## Crystals of space group Cm that contain sulfur and their lattice parameter c, band gap and density

The table below covers 11 crystals of space group Cm that contain sulfur. The lattice parameter c, band gap and density in it were calculated with rVV10, using VASP. You get the mean atomic mass straight from the formula, so it isn't a calculated result.

```json
[
  {"crystal": "Pd2SiGeS6", "c (Å)": 9.070, "band gap (eV)": 1.0, "mean atomic mass (u)": 50.59, "density (g/cm³)": 3.891},
  {"crystal": "ZrSeS", "c (Å)": 6.518, "band gap (eV)": 0.5, "mean atomic mass (u)": 67.42, "density (g/cm³)": 4.534},
  {"crystal": "TiSn2TeSeS4", "c (Å)": 8.942, "band gap (eV)": 0.0, "mean atomic mass (u)": 68.90, "density (g/cm³)": 4.535},
  {"crystal": "TiTeS", "c (Å)": 6.822, "band gap (eV)": 0.0, "mean atomic mass (u)": 69.18, "density (g/cm³)": 4.707},
  {"crystal": "SnSeS", "c (Å)": 6.647, "band gap (eV)": 0.5, "mean atomic mass (u)": 76.58, "density (g/cm³)": 5.010},
  {"crystal": "Hf2SeS3", "c (Å)": 6.399, "band gap (eV)": 0.8, "mean atomic mass (u)": 88.69, "density (g/cm³)": 6.258},
  {"crystal": "HfSeS", "c (Å)": 6.459, "band gap (eV)": 0.7, "mean atomic mass (u)": 96.51, "density (g/cm³)": 6.584},
  {"crystal": "W4Te3S5", "c (Å)": 5.747, "band gap (eV)": 0.7, "mean atomic mass (u)": 106.54, "density (g/cm³)": 8.138},
  {"crystal": "PtSeS", "c (Å)": 6.449, "band gap (eV)": 0.0, "mean atomic mass (u)": 102.04, "density (g/cm³)": 8.239},
  {"crystal": "W4Te5S3", "c (Å)": 5.923, "band gap (eV)": 0.7, "mean atomic mass (u)": 122.46, "density (g/cm³)": 8.536},
  {"crystal": "W2Te3S", "c (Å)": 6.052, "band gap (eV)": 0.6, "mean atomic mass (u)": 130.42, "density (g/cm³)": 8.685}
]
```

- The lattice parameter c spans from 5.747 Å for W4Te3S5 up to 9.070 Å for Pd2SiGeS6.
- Now compare lattice parameter c with mean atomic mass: crystals with a larger lattice parameter c mostly have a lower mean atomic mass.
- Not every crystal fits, though. TiTeS has a lattice parameter c of 6.822 Å against 6.518 Å for ZrSeS, but its mean atomic mass, at 69.18 u, is higher than the 67.42 u of ZrSeS.